## A comparison of bulk modulus, lattice parameter a and transverse speed of sound among crystals of the Cu3Au type

Using CHGNet 0.3.0 calculations run in the chgnet package, the bulk modulus, lattice parameter a and transverse speed of sound were determined for 14 crystals of the Cu3Au type. The results are shown below.

| crystal | bulk modulus (GPa) | a (Å) | transverse speed of sound (km/s) |
|---|---|---|---|
| Ni3Ge | 183.32 | 3.568 | 1.9 |
| NbCo3 | 211.31 | 3.652 | 2.6 |
| Ru3Mo | 268.24 | 3.861 | 1.7 |
| NbRh3 | 237.25 | 3.909 | 2.1 |
| NbRu3 | 237.82 | 3.916 | 1.3 |
| NbIr3 | 261.18 | 3.935 | 1.5 |
| Pt3Pb | 181.03 | 4.133 | 1.1 |
| Ag3Au | 84.62 | 4.160 | 1.2 |
| MgAg3 | 57.37 | 4.170 | 1.3 |
| LaPd3 | 103.84 | 4.231 | 1.3 |
| Cd3Pd | 84.33 | 4.256 | 1.1 |
| TmMg3 | 38.57 | 4.632 | 1.7 |
| LaIn3 | 45.25 | 4.794 | 0.7 |
| LaPb3 | 44.68 | 4.981 | 1.0 |

The transverse speed of sound ranges from 0.7 km/s for LaIn3 to 2.6 km/s for NbCo3. In these crystals, a higher transverse speed of sound generally goes along with a smaller lattice parameter a. Comparing TmMg3 with Pt3Pb shows a departure from the tendency: TmMg3 has the higher transverse speed of sound (1.7 km/s versus 1.1 km/s) but the larger lattice parameter a (4.632 Å versus 4.133 Å).